# Maximum zone-centre phonon frequency without LO shift and effective electron mass across crystals of two elements

Listed are 14 crystals of two elements with their maximum zone-centre phonon frequency without LO shift and effective electron mass, as calculated with HSE06+D3 in VASP.

| crystal | structure | max. phonon at Γ, no LO shift (cm⁻¹) | electron mass (mₑ) |
|---|---|---|---|
| CO2 | Pa-3 | 2454.92 | 0.705 |
| Te2C | Pnma | 1137.94 | 0.880 |
| SiS2 | CdI2 type | 595.31 | 0.380 |
| SiS2 | P2_1/c | 617.19 | 0.642 |
| Bi2Te3 | R-3m | 148.33 | 0.117 |
| HfSe2 | CdI2 type | 228.30 | 0.465 |
| SnF4 | C2/c | 554.13 | 0.450 |
| GaSe | R3m | 311.20 | 0.149 |
| MoS2 | P6_3/mmc | 498.02 | 0.569 |
| WS2 | R3m | 457.21 | 0.531 |
| HfS2 | CdI2 type | 336.04 | 0.586 |
| PtS2 | CdI2 type | 352.30 | 0.318 |
| SnS2 | CdI2 type | 353.79 | 0.447 |
| CO2 | Pbcn | 2461.00 | 0.712 |

Crystals with a larger effective electron mass mostly have a higher maximum zone-centre phonon frequency without LO shift. An exception: the effective electron mass of HfS2 is larger than that of SiS2 (CdI2 type) (0.586 mₑ against 0.380 mₑ), whereas its maximum zone-centre phonon frequency without LO shift is lower (336.04 cm⁻¹ against 595.31 cm⁻¹). A further deviation concerns HfSe2 and PtS2. Although HfSe2 has the larger effective electron mass (0.465 mₑ, compared with 0.318 mₑ for PtS2), its maximum zone-centre phonon frequency without LO shift is lower, at 228.30 cm⁻¹ compared with 352.30 cm⁻¹ for PtS2.